For 6 crystals of space group I4_1md, the extinction coefficient at 193 nm and lattice parameter c were calculated with PBEsol. The calculations were done in VASP. The table shows the results. The mean atomic mass column was not calculated. It comes from the formula of each crystal.

```
crystal  mean atomic mass (u)  extinction coefficient at 193 nm    c (Å)
TaP                    105.96                              2.77  11.2790
Sb2Te3                 125.26                              1.79  12.8534
Ga2TeS2                 66.23                              2.00  10.0870
In2Te3                 122.49                              2.03  12.5647
Al2Te3                  87.35                              2.24  11.7695
Bi2Te3                 160.15                              1.68  13.0932
```

When the extinction coefficient at 193 nm is higher, the lattice parameter c is usually smaller. The trend does not hold for Al2Te3 and Ga2TeS2. Al2Te3 has an extinction coefficient at 193 nm of 2.24, while Ga2TeS2 has 2.00. However, Al2Te3 has a lattice parameter c of 11.7695 Å, which is larger than the 10.0870 Å of Ga2TeS2. Compare Ga2TeS2 and In2Te3. Their extinction coefficient at 193 nm is almost the same, 2.00 and 2.03. Their lattice parameter c is not, with 10.0870 Å for Ga2TeS2 and 12.5647 Å for In2Te3. Of all crystals in the table, TaP has the highest extinction coefficient at 193 nm, at 2.77. Bi2Te3 has the lowest extinction coefficient at 193 nm, at 1.68.